The density, band gap and lattice parameter a in this table belong to 10 crystals of space group P3m1 that contain phosphorus and result from calculations with optB88-vdW in SIESTA 5.4.2. You do not need a calculation for the mean atomic mass, since the formula already gives it.

| crystal | mean atomic mass (u) | density (g/cm³) | band gap (eV) | a (Å) |
|---|---|---|---|---|
| GaInAsP | 72.61 | 4.7 | 0.00 | 4.13 |
| In2SbP | 95.59 | 5.0 | 0.00 | 4.46 |
| GaInP2 | 61.62 | 4.3 | 0.35 | 4.06 |
| SiPbP2 | 74.31 | 4.6 | 0.17 | 3.81 |
| Mn2PBr | 55.19 | 4.2 | 0.00 | 3.89 |
| AlGa2P3 | 43.23 | 3.4 | 1.37 | 3.91 |
| In4SbAs2P | 95.23 | 5.1 | 0.00 | 4.42 |
| AlGaInP3 | 50.74 | 3.6 | 0.77 | 4.01 |
| In4SbP3 | 84.25 | 4.8 | 0.00 | 4.34 |
| AlGaIn4P6 | 61.82 | 4.1 | 0.47 | 4.12 |

You can see a tendency for the lattice parameter a to be larger where the mean atomic mass is higher. SiPbP2 does not fit this tendency: its mean atomic mass is higher than that of GaInP2 (74.31 u against 61.62 u), yet its lattice parameter a is smaller, 3.81 Å against 4.06 Å.